The following table summarizes calculated volume per atom, density and formation energy for 7 crystals of space group Cm that contain nitrogen. The calculations employed PET-MAD-S 1.6 as implemented in UPET. The mean atomic mass is fixed by the chemical formula and therefore does not depend on the calculations.

| crystal | volume per atom (Å³) | mean atomic mass (u) | density (g/cm³) | formation energy (eV/atom) |
|---|---|---|---|---|
| B2AsN | 9.404 | 27.6 | 4.88 | -0.1467 |
| Sc2AlBN4 | 11.224 | 23.0 | 3.40 | -1.3734 |
| Al3B5P4N4 | 11.921 | 19.7 | 2.74 | -0.4251 |
| Al3In4BN8 | 12.307 | 41.4 | 5.59 | -0.5476 |
| AlGa3In2N6 | 12.507 | 45.8 | 6.08 | -0.5953 |
| Y3Ga2InN6 | 12.760 | 50.4 | 6.56 | -1.0128 |
| Al2AsN | 15.771 | 35.7 | 3.76 | -0.7422 |

The density ranges from 2.74 g/cm³ for Al3B5P4N4 to 6.56 g/cm³ for Y3Ga2InN6. In general, the density is higher where the mean atomic mass is higher, although the relation is not strict.

One departure from the trend concerns Al2AsN and B2AsN: the mean atomic mass of Al2AsN is higher (35.7 u versus 27.6 u), yet its density (3.76 g/cm³) is lower than that of B2AsN (4.88 g/cm³). For Al2AsN the volume per atom is 15.771 Å³, whereas for B2AsN it is 9.404 Å³. This difference outweighs the heavier atoms of Al2AsN, which is consequently the less dense crystal. Separating the 3 crystals that contain indium from the rest gives mean density values of 6.08 g/cm³ and 3.69 g/cm³, respectively.